# Surface energy, ionisation energy, mean nearest-neighbour distance and minimum direct gap across films with (100) faces

For 7 films with (100) faces, the surface energy, ionisation energy, mean nearest-neighbour distance and minimum direct gap were computed at the LDA level with the unnamed plane-wave code. The table gives the results.

| crystal | crystal structure | film | surface energy (J/m²) | ionisation energy (eV) | mean nearest-neighbour distance (Å) | minimum direct gap (eV) |
|---|---|---|---|---|---|---|
| Y4Te4SeS(100) | Imm2 | 8.9 Å | 0.7 | 4.3 | 2.79 | 0.5 |
| Bi2SeO2(100) | I4/mmm | 7.7 Å | 0.7 | 5.0 | 2.29 | 1.5 |
| HfO2(100) | P4_2/nmc | 8.9 Å | 1.8 | 5.4 | 2.03 | 3.3 |
| Sc2SeS2(100) | I-4m2 | 3.8 Å | 0.7 | 6.1 | 2.42 | 1.4 |
| BaBiClO2(100) | Cmcm | 11.6 Å | 1.0 | 6.2 | 2.40 | 1.8 |
| Cs2TiIBrCl4(100) | I4mm | 11.1 Å | 0.2 | 6.3 | 2.63 | 1.3 |
| Sr2HfSnO6(100) | I4/m | 11.3 Å | 1.4 | 6.4 | 2.10 | 2.9 |

HfO2(100) reaches the largest minimum direct gap in the table (3.3 eV), while Y4Te4SeS(100) has the smallest (0.5 eV). In most pairs of crystals, the one with the larger minimum direct gap has the smaller mean nearest-neighbour distance. Compare BaBiClO2(100) and Bi2SeO2(100): the minimum direct gap is 1.8 eV for BaBiClO2(100) and 1.5 eV for Bi2SeO2(100), while the mean nearest-neighbour distance is 2.40 Å and 2.29 Å. Against the tendency, the mean nearest-neighbour distance of BaBiClO2(100) is larger.